### Table of ionisation energy and minimum direct gap for films with (010) faces

I calculated the ionisation energy and minimum direct gap of 9 films with (010) faces with HSE06@PBE, using GPAW, and the values are collected in the table below. All structures had been relaxed with r2SCAN first, and I used them as they were.

```
crystal         crystal structure              film  ionisation energy (eV)  minimum direct gap (eV)
Ga3Sb2P(010)                 Imm2            18.7 Å                   4.798                      0.9
Si5Sn(010)                   Imm2  11.9 Å, H-capped                   4.571                      1.2
Au2O3(010)                   Fdd2            12.8 Å                   7.489                      1.4
AlB3P2N2(010)                  Cm             4.6 Å                   5.853                      1.4
Al2GaAsP2(010)               Imm2             9.8 Å                   5.838                      1.9
InI(010)                     Cmcm            18.6 Å                   4.974                      2.1
MgZnO2(010)                Pmc2_1            11.2 Å                   6.520                      3.5
Nb2O5(010)                   Pmmn            19.5 Å                   6.996                      3.9
SiGeO4(010)                  Cmmm            12.3 Å                   9.126                      4.4
```

There is a loose tendency for crystals with a larger minimum direct gap to have a higher ionisation energy too. Compare InI(010) with Au2O3(010). The minimum direct gap of InI(010) is 2.1 eV, that of Au2O3(010) 1.4 eV, but the ionisation energy of InI(010), 4.974 eV, is lower than that of Au2O3(010), 7.489 eV. Of all the crystals here, SiGeO4(010) has the largest minimum direct gap, 4.4 eV, and Ga3Sb2P(010) the smallest minimum direct gap, 0.9 eV.